Crystals that contain beryllium: band gap, shear modulus and elastic constant C11

This table summarizes band gap, shear modulus and elastic constant C11 of 16 crystals that contain beryllium, as computed at the PBEsol level with VASP 6.6.1.

| crystal | structure | band gap (eV) | shear modulus (GPa) | C11 (GPa) |
|---|---|---|---|---|
| BeO | wurtzite | 7.5 | 154.1 | 435.87 |
| Ta3Be2 | P4/mbm | 0.0 | 110.2 | 334.06 |
| Be5Au | F-43m | 0.0 | 125.4 | 327.67 |
| Be4CdSe3S2 | I-4m2 | 2.0 | 41.3 | 142.78 |
| Be2CdS3 | I-4m2 | 2.6 | 39.5 | 141.17 |
| BeCuS2 | P-4m2 | 0.0 | 35.8 | 136.27 |
| BeH2 | rutile | 3.3 | 68.0 | 132.19 |
| Zn3Be2Se4S | I-4m2 | 1.9 | 36.4 | 128.22 |
| BeHgS2 | P-4m2 | 1.1 | 31.3 | 118.51 |
| Be2GeSnAs4 | I-4 | 0.6 | 47.0 | 115.78 |
| La2Be3As4 | P-6m2 | 0.0 | 28.2 | 110.91 |
| ZnBeCdSe3 | P3m1 | 1.1 | 25.2 | 94.23 |
| BeAg2GeS4 | I-42m | 0.6 | 26.7 | 87.17 |
| BeAg2SnS4 | I-42m | 0.3 | 22.3 | 82.59 |
| BeH2 | P3_121 | 5.0 | 25.6 | 52.06 |
| Na2BeSnSe4 | I-42m | 0.3 | 6.7 | 43.50 |

In general, shear modulus and elastic constant C11 rise together in this set. Compared with BeCuS2, Be2GeSnAs4 has a higher shear modulus (47.0 GPa versus 35.8 GPa) and yet a lower elastic constant C11 (115.78 GPa versus 136.27 GPa). The trend is also broken by BeH2 (rutile), whose shear modulus (68.0 GPa) is higher than that of Be4CdSe3S2 (41.3 GPa) but whose elastic constant C11 (132.19 GPa) is lower than the 142.78 GPa found for Be4CdSe3S2.

Some of these crystals exist only on paper, and calculations of this type cannot tell whether all of them can be made.